## Computed transverse speed of sound, minimum optical phonon frequency and Fermi velocity of crystals of three elements

Below are 10 crystals of three elements. For each one, the table shows the transverse speed of sound, minimum optical phonon frequency and Fermi velocity that come out of our optB88-vdW calculations in VASP 6.6.1.

| crystal | structure | transverse speed of sound (km/s) | min. optical phonon at Γ (cm⁻¹) | mean Fermi velocity (×10⁵ m/s) |
|---|---|---|---|---|
| V2CN | P-6m2 | 4.444 | 291 | 3.887 |
| Li2TiAl | Heusler | 4.253 | 228 | 3.194 |
| NbNiSi | half-Heusler | 3.197 | 248 | 2.999 |
| Al2CoNi | Heusler | 3.137 | 188 | 4.033 |
| AlRu2Mo | Heusler | 2.813 | 136 | 2.370 |
| Al2CoPt | Heusler | 2.703 | 156 | 5.564 |
| TaNiSi | half-Heusler | 2.631 | 226 | 3.710 |
| TaW2Mo | Heusler | 2.607 | 162 | 7.628 |
| TaNbW2 | Heusler | 2.261 | 158 | 6.929 |
| AuPd2Sn | P4/mmm | 1.363 | 59 | 4.470 |

- If we compare any two crystals, the one with the higher transverse speed of sound most often has the higher minimum optical phonon frequency as well.
- Not every pair follows it. AlRu2Mo has a transverse speed of sound of 2.813 km/s and TaW2Mo one of 2.607 km/s, but the minimum optical phonon frequency of AlRu2Mo is 136 cm⁻¹, which is lower than the 162 cm⁻¹ of TaW2Mo.
- Of all these crystals, AuPd2Sn shows the lowest transverse speed of sound at 1.363 km/s, while V2CN reaches 4.444 km/s, the highest transverse speed of sound here.